Maximum lasting d-shell moment and Sommerfeld coefficient of crystals that contain tantalum

Here we give the maximum lasting d-shell moment and Sommerfeld coefficient for 9 crystals that contain tantalum. These are calculated values, obtained with PBEsol+DMFT in w2dynamics 1.1.5 on the bands of Quantum ESPRESSO 7.5. The atomic positions and cell shapes had already been relaxed with PBEsol, not with the method used for these calculations. DMFT describes the paramagnet at 600 K.

| crystal | max. lasting moment of a d shell (μB) | Sommerfeld coefficient γ (mJ/(K²·mol of atoms)) |
|---|---|---|
| TaNb3Fe12 (Im-3m) | 0.751 | 8.950 |
| ZrTaV4 (I-4m2) | 0.281 | 7.151 |
| TaV2 (cubic Laves) | 0.208 | 5.598 |
| ZrTaV4 (I2_12_12_1) | 0.291 | 4.808 |
| TaVSe5 (P-1) | 0.879 | 2.060 |
| Ta3MoN2 (P3m1) | 0.138 | 1.317 |
| TaPdSi (Pnma) | 0.030 | 1.279 |
| TiTaVC3 (Imm2) | 0.195 | 0.989 |
| Ta3NbN2 (P3m1) | 0.000 | 0.822 |

In this set, a larger maximum lasting d-shell moment generally comes with a larger Sommerfeld coefficient, although the relation is not strict. Compare TaVSe5 and ZrTaV4 (I-4m2). The maximum lasting d-shell moment of TaVSe5 (0.879 μB) is larger than that of ZrTaV4 (I-4m2) (0.281 μB), but the Sommerfeld coefficient of TaVSe5 (2.060 mJ/(K²·mol of atoms)) is smaller than that of ZrTaV4 (I-4m2) (7.151 mJ/(K²·mol of atoms)). Ta3NbN2 and TaVSe5 mark the lower and upper limits of the maximum lasting d-shell moment, with 0.000 μB and 0.879 μB respectively.